Electron affinity and minimum direct gap of films with (110) faces

This table holds calculated values of the electron affinity and minimum direct gap for 9 films with (110) faces. All calculations used PBEsol and were run in CP2K 2026.2. Before these calculations, the structures had been relaxed with PBE.

<table>
<tr><th>crystal</th><th>crystal structure</th><th>film</th><th>electron affinity (eV)</th><th>minimum direct gap (eV)</th></tr>
<tr><td>SiO2(110)</td><td>C222_1</td><td>4.4 Å</td><td>3.05</td><td>5.308</td></tr>
<tr><td>AgIO4(110)</td><td>I-42m</td><td>7.4 Å</td><td>6.14</td><td>0.908</td></tr>
<tr><td>In2AsP(110)</td><td>I-42d</td><td>8.6 Å</td><td>4.06</td><td>0.966</td></tr>
<tr><td>CsH(110)</td><td>CsCl type</td><td>10.9 Å</td><td>0.53</td><td>2.624</td></tr>
<tr><td>BN(110)</td><td>zinc blende</td><td>5.1 Å</td><td>4.01</td><td>3.240</td></tr>
<tr><td>InAlN2(110)</td><td>I-42d</td><td>6.7 Å</td><td>4.42</td><td>1.223</td></tr>
<tr><td>LiInTe2(110)</td><td>I-42d</td><td>4.6 Å</td><td>3.91</td><td>1.696</td></tr>
<tr><td>AgBiO2(110)</td><td>Pmc2_1</td><td>10.6 Å</td><td>2.87</td><td>1.638</td></tr>
<tr><td>InP(110)</td><td>zinc blende</td><td>10.5 Å</td><td>4.30</td><td>1.014</td></tr>
</table>

The largest minimum direct gap belongs to SiO2(110), at 5.308 eV. The smallest belongs to AgIO4(110), at 0.908 eV. In most cases, the crystal with the larger minimum direct gap has the smaller electron affinity. An example that does not fit is BN(110), whose minimum direct gap (3.240 eV) is larger than that of AgBiO2(110) (1.638 eV), although its electron affinity (4.01 eV) is larger than that of AgBiO2(110) (2.87 eV). The mean minimum direct gap is 1.225 eV among the 4 crystals that contain indium and 2.744 eV among all others.